Calculated values of net spin moment per atom outside the frozen 4f shells and band gap on the k-point mesh are given for 6 crystals that contain vanadium. The calculations used r2SCAN in VASP. Structures come from an earlier relaxation with PBE+U. A gap below 0.1 eV counts as zero. Mean atomic masses are taken from the formulae, not from the calculations.

| crystal | net moment per atom, without frozen 4f (μB) | mean atomic mass (u) | gap on the k-point mesh (eV) |
|---|---|---|---|
| Ba3SmV2O8 (Amm2) | 0.2 | 56.59 | 0.43 |
| Cs3TbV2O8 (P2_1/m) | 0.0 | 56.25 | 3.51 |
| Sm2VFeO6 (P2_1/c) | 0.3 | 50.35 | 0.18 |
| Tm2V2O7 (Fd-3m) | 0.2 | 50.16 | 0.00 |
| CaHoV2O6 (Pc) | 0.3 | 40.29 | 0.29 |
| SmV4Ni3O12 (C2/m) | 0.1 | 36.11 | 0.00 |

The band gap on the k-point mesh and the mean atomic mass broadly move together: crystals with a larger band gap on the k-point mesh generally have a higher mean atomic mass. For Cs3TbV2O8 and Ba3SmV2O8 the order is different: Cs3TbV2O8 has the larger band gap on the k-point mesh (3.51 eV versus 0.43 eV), while its mean atomic mass (56.25 u) is lower than that of Ba3SmV2O8 (56.59 u).